We calculated the band gaps of 8 crystals of two elements. The method was mBJ+SOC. The calculations ran in VASP 6.6.1. Before these calculations, all structures were relaxed with PBEsol. The mean atomic mass comes from the formula alone. No calculation was needed for it.

| crystal | structure | mean atomic mass (u) | band gap (eV) |
|---|---|---|---|
| GaSb | zinc blende | 95.74 | 0.67 |
| SnS | wurtzite | 75.38 | 1.06 |
| Li3Sb | P6_3/mmc | 35.65 | 0.86 |
| SnS | Pnma | 75.38 | 0.92 |
| AlSb | zinc blende | 74.37 | 1.55 |
| Li3P | P6_3/mmc | 12.95 | 1.51 |
| Li3As | P6_3/mmc | 23.94 | 1.30 |
| Ba3Si2 | P4_32_12 | 93.63 | 0.62 |

As a rule, a larger band gap goes with a lower mean atomic mass in this table. Compare SnS (wurtzite) with Li3Sb. SnS (wurtzite) has a band gap of 1.06 eV, Li3Sb one of 0.86 eV. Still, SnS (wurtzite) has a higher mean atomic mass, with 75.38 u against 35.65 u. The band gap falls steadily in the series Li3P 1.51 eV, Li3As 1.30 eV, Li3Sb 0.86 eV. Here one element is replaced by heavier members of its group.